Calculated density, mean nearest-neighbour distance and lattice parameter b of crystals of space group P2_1/m that contain nickel

For 6 crystals of space group P2_1/m that contain nickel, the density, mean nearest-neighbour distance and lattice parameter b were computed with PET-OMAD-S, using UPET. The results are given in the table. Keep in mind that the mean atomic mass is taken from the formula and is not an outcome of the calculations.

| crystal | density (g/cm³) | mean nearest-neighbour distance (Å) | b (Å) | mean atomic mass (u) |
|---|---|---|---|---|
| NiPtSiGe | 10.49 | 2.343 | 3.55 | 88.62 |
| NiPdGe2 | 8.88 | 2.389 | 3.53 | 77.59 |
| CoNiB2 | 7.53 | 1.942 | 3.00 | 34.81 |
| Ni2SiGe | 7.26 | 2.294 | 3.39 | 54.53 |
| ZrTi2FeNi2 | 7.12 | 2.493 | 4.09 | 60.03 |
| NiPdSi2 | 6.94 | 2.329 | 3.43 | 55.32 |

- The lattice parameter b and the mean nearest-neighbour distance tend to go together in this table: a larger lattice parameter b usually comes with a larger mean nearest-neighbour distance.
- The trend does not hold for NiPtSiGe and NiPdGe2. The lattice parameter b is 3.55 Å for NiPtSiGe and 3.53 Å for NiPdGe2, while the mean nearest-neighbour distance is 2.343 Å and 2.389 Å respectively, so the mean nearest-neighbour distance of NiPtSiGe is smaller.
- Looking at the lattice parameter b column, the largest value is 4.09 Å for ZrTi2FeNi2 and the smallest is 3.00 Å for CoNiB2.